Here are 11 crystals that contain oxygen. The columns show minimum direct gaps. These are calculated values. The method is r2SCAN0, and the program is VASP. The geometries were not relaxed in this step. They had been relaxed with r2SCAN before. One column is not computed: the mean atomic mass. It is taken from the formula.

| crystal | structure | mean atomic mass (u) | minimum direct gap (eV) |
|---|---|---|---|
| TaVO5 | P2/m | 45 | 3.216 |
| ScAl3O6 | R-3 | 22 | 8.475 |
| Al3InO6 | R-3 | 29 | 6.978 |
| Al3GaO6 | R-3 | 25 | 8.159 |
| AlWO4 | C2/m | 46 | 3.361 |
| Sc2Ti2O7 | Fd-3m | 27 | 5.018 |
| KScZr2O6 | Amm2 | 36 | 6.668 |
| LaNbO4 | I4_1/a | 49 | 6.949 |
| Si2N2O | Cmc2_1 | 20 | 7.643 |
| LiNbO3 | R3c | 30 | 6.183 |
| VInO4 | Cmcm | 38 | 5.754 |

The top value of the minimum direct gap belongs to ScAl3O6: 8.475 eV. The bottom value belongs to TaVO5: 3.216 eV. A larger minimum direct gap mostly goes with a lower mean atomic mass. The link is not strict.

LaNbO4 and Sc2Ti2O7 break this trend. LaNbO4 has the larger minimum direct gap of the two, 6.949 eV against 5.018 eV. Yet its mean atomic mass is higher: 49 u against 27 u. The minimum direct gap of Al3InO6 is 6.978 eV. The minimum direct gap of LaNbO4 is 6.949 eV, nearly the same. The mean atomic mass is 29 u for Al3InO6 and 49 u for LaNbO4.